Below are minimum direct gaps of 10 crystals that contain sodium. None of the values is measured. They were computed in Quantum ESPRESSO 7.5 with PBE. The mean atomic mass is not a calculated result. It follows from the formula.

| crystal | structure | mean atomic mass (u) | minimum direct gap (eV) |
|---|---|---|---|
| NaLi4F5 | R-3m | 14.57 | 7.463 |
| NaYC2O6 | C2 | 23.19 | 4.686 |
| NaCaAsO4 | Pnma | 28.86 | 3.753 |
| K2NaCl3 | I4/mmm | 34.59 | 4.838 |
| Na4SnS4 | P-42_1c | 37.66 | 2.057 |
| Na2TaNbO6 | Cm | 41.58 | 2.525 |
| KNa2AuO2 | Pnnm | 52.34 | 2.060 |
| Cs2NaInCl6 | Fm-3m | 61.63 | 2.965 |
| NaAuBr3 | C2/m | 91.93 | 0.371 |
| NaAg4I5 | C2/m | 108.90 | 1.339 |

Sorting by mean atomic mass roughly reverses the order by minimum direct gap. The crystals with a higher mean atomic mass mostly show a smaller minimum direct gap. Compare Cs2NaInCl6 with Na4SnS4. The mean atomic mass of Cs2NaInCl6 is higher, at 61.63 u against 37.66 u. The minimum direct gap of Cs2NaInCl6 is larger, at 2.965 eV against 2.057 eV. This breaks the trend.